**Table of mean nearest-neighbour distance and formation energy for crystals that contain potassium**

So far I have finished 12 crystals that contain potassium. The table shows their mean nearest-neighbour distance and formation energy, all calculated with MACE-MPA-0 in MACE.

| crystal | structure | mean nearest-neighbour distance (Å) | formation energy (eV/atom) |
|---|---|---|---|
| Rb3KPd6Te8 | C2 | 2.9201 | -0.6393 |
| RbKInCuCl6 | F-43m | 2.7534 | -1.4287 |
| K7LiO4 | P-43m | 2.7204 | -1.0941 |
| K2MoBr3Cl3 | R3m | 2.7141 | -1.3960 |
| Cs2KScH6 | Fm-3m | 2.3425 | -0.3566 |
| KCaZrNbO6 | F-43m | 2.1969 | -2.9339 |
| KLaTaBiO6 | P4mm | 2.1922 | -2.5984 |
| K3TaNb2O9 | Cmmm | 2.1871 | -2.6662 |
| KScNb2O6 | I-42m | 2.1300 | -2.6383 |
| KLiTaNbO6 | R3 | 2.0099 | -2.6901 |
| KScTi2O6 | Pmm2 | 1.9659 | -3.1068 |
| K3Nb3B2O12 | P-62m | 1.8662 | -2.6273 |

Among these results, KScTi2O6 has the lowest formation energy (-3.1068 eV/atom) and Cs2KScH6 the highest formation energy (-0.3566 eV/atom). Broadly, a crystal with a larger mean nearest-neighbour distance also has a higher formation energy in these results. The trend does not hold for KCaZrNbO6 and K3Nb3B2O12. Although the mean nearest-neighbour distance of KCaZrNbO6 is larger (2.1969 Å compared with 1.8662 Å), its formation energy of -2.9339 eV/atom is lower than the -2.6273 eV/atom of K3Nb3B2O12. The mean formation energy differs between the two groups, at -2.5444 eV/atom for the 8 crystals that contain oxygen and -0.9551 eV/atom for all others.